# Results for crystals that contain hafnium: density of states near the Fermi level and Fermi velocity

The following 8 crystals that contain hafnium were calculated with MS2 in GPAW. The table gives their density of states near the Fermi level and Fermi velocity. Before the present calculations, each structure was relaxed with PBEsol. No calculation is needed for the mean atomic mass, which is fixed by the formula.

```
crystal            DOS within 0.2 eV of the Fermi level (states/eV per atom)  mean Fermi velocity (×10⁵ m/s)  mean atomic mass (u)
HfAl (WC type)                                                          1.07                            3.77                102.74
HfInRh2 (Heusler)                                                       0.84                            3.31                124.78
ZrHf (WC type)                                                          0.81                            3.64                134.86
Hf2GeSn (R3m)                                                           0.60                            2.75                137.08
HfInAg2 (Heusler)                                                       0.34                            7.18                127.26
HfInCu2 (Heusler)                                                       0.31                            7.60                105.10
HfCrN2 (P4/mmm)                                                         0.30                            6.48                 64.62
HfN (rock salt)                                                         0.30                           11.19                 96.25
```

Crystals with a higher Fermi velocity tend to have a lower density of states near the Fermi level, though not without exception. Compare HfAl and Hf2GeSn: the Fermi velocity is 3.77 ×10⁵ m/s for HfAl and 2.75 ×10⁵ m/s for Hf2GeSn, so HfAl has the higher Fermi velocity. Its density of states near the Fermi level is nevertheless higher, at 1.07 states/eV per atom against 0.60 states/eV per atom.